Point defects in crystals that contain silicon, computed gap between filled and empty levels and maximum atomic spin moment

The table lists the gap between filled and empty levels and maximum atomic spin moment of 14 point defects in crystals that contain silicon, calculated with r2SCAN in the unnamed code. Geometries come from an earlier relaxation with PBE.

| crystal | crystal structure | defect | gap between filled and empty levels (eV) | max. spin moment of an atom (μB) |
|---|---|---|---|---|
| ZnAl6SiN8 | Pm | Zn-on-N antisite (site 5 of 6), cell of 32 atoms | 0.628 | 0.1 |
| Mg2SiO4 | spinel | Cu-doped, cell of 56 atoms | 0.000 | 0.7 |
| SiGeSnN4 | Pm | V-doped, cell of 28 atoms | 0.602 | 0.7 |
| Si3Ge3N8 | Pm | Si vacancy (site 2 of 3), cell of 27 atoms | 0.000 | 0.7 |
| Si3N4 | P31c | S-doped, cell of 28 atoms | 1.105 | 0.1 |
| Si2GeO6 | C2 | 4.17% N | 1.935 | 0.6 |
| ZrHfSi2O8 | I-4 | N-doped, cell of 24 atoms | 1.776 | 0.5 |
| SiO2 | P1 | B-doped, cell of 48 atoms | 0.562 | 0.3 |
| TiSi2O6 | C2 | N-doped, cell of 36 atoms | 1.317 | 0.5 |
| MgZnSi2N4 | P2_1 | Si-on-N antisite (site 2 of 4), cell of 32 atoms | 0.434 | 0.2 |
| Si5GeN8 | Pm | N interstitial, cell of 43 atoms | 1.453 | 0.2 |
| SnSiO4 | C222_1 | N-doped, cell of 24 atoms | 1.902 | 0.6 |
| VCoSi | half-Heusler | V-on-Si antisite, cell of 24 atoms | 0.000 | 0.5 |
| SiC | P6_3mc | C interstitial, cell of 73 atoms | 0.575 | 0.2 |

Mean gap between filled and empty levels: 1.249 eV for the 6 crystals that contain oxygen, 0.600 eV for the rest. No trend links the gap between filled and empty levels to the maximum atomic spin moment among the listed crystals.